Calculations with r2SCAN in the unnamed code provide the minimum optical phonon frequency, elastic constant C11, elastic constant C44 and Young's modulus of 6 crystals of three elements, which are given in the table below.

| crystal | structure | min. optical phonon at Γ (cm⁻¹) | C11 (GPa) | C44 (GPa) | Young's modulus (GPa) |
|---|---|---|---|---|---|
| HfSiC2 | P6_3mc | 51.12 | 296 | 37.93 | 172.42 |
| Ga4Sb3P | P-43m | 64.20 | 96 | 47.89 | 94.91 |
| Mg5ZnSe6 | P4/mmm | -53.00 | 131 | 48.47 | 112.82 |
| Pt2RhIr | P3m1 | 51.23 | 480 | 60.89 | 261.02 |
| ZnSnO3 | R3c | 109.90 | 335 | 78.53 | 220.88 |
| CoRuSi4 | P4/mmm | 147.24 | 272 | 106.11 | 186.48 |

The highest elastic constant C44 is found for CoRuSi4 and the lowest for HfSiC2. On the whole, the crystals with the higher elastic constant C44 are also those with the higher minimum optical phonon frequency. Compare Mg5ZnSe6 with HfSiC2. The elastic constant C44 is higher for Mg5ZnSe6 (48.47 GPa, against 37.93 GPa), while the minimum optical phonon frequency of Mg5ZnSe6 is lower (-53.00 cm⁻¹, against 51.12 cm⁻¹).

A negative number in this phonon table stands for an imaginary frequency. It indicates that the crystal is not stable in the structure considered.